These are calculated values, not measured ones: density and mean nearest-neighbour distance for 11 crystals that contain tungsten, computed with PBE using VASP 6.6.1. Unlike the other columns, the mean atomic mass comes from the formula, not from the calculations.

| crystal | density (g/cm³) | mean nearest-neighbour distance (Å) | mean atomic mass (u) |
|---|---|---|---|
| VWO5 (Pmm2) | 5.78 | 1.8296 | 45.0 |
| WMoO6 (Fm-3m) | 5.58 | 1.9068 | 47.0 |
| IrWO4 (Pmmm) | 10.74 | 1.9862 | 73.3 |
| WSO2 (P4/mmm) | 5.92 | 2.0277 | 62.0 |
| TaWN (P3m1) | 16.13 | 2.1544 | 126.3 |
| FeCo2WP2 (Pmc2_1) | 9.97 | 2.2348 | 69.9 |
| Al2Ru3W3Si (P-6) | 11.64 | 2.4693 | 104.1 |
| Pd2PtWSi4 (Pm) | 9.67 | 2.4896 | 88.0 |
| HfWSbP (Imm2) | 11.32 | 2.5851 | 128.8 |
| TiW2 (Fmmm) | 14.22 | 2.7405 | 138.5 |
| TaW (Amm2) | 17.74 | 2.7610 | 182.4 |

TaW has the largest mean nearest-neighbour distance in the table at 2.7610 Å, and VWO5 the smallest mean nearest-neighbour distance at 1.8296 Å. There is a tendency for the mean nearest-neighbour distance to be larger where the mean atomic mass is higher. Compare TaWN with Pd2PtWSi4: at 126.3 u against 88.0 u, the mean atomic mass of TaWN is higher, while its mean nearest-neighbour distance of 2.1544 Å is smaller than the 2.4896 Å of Pd2PtWSi4.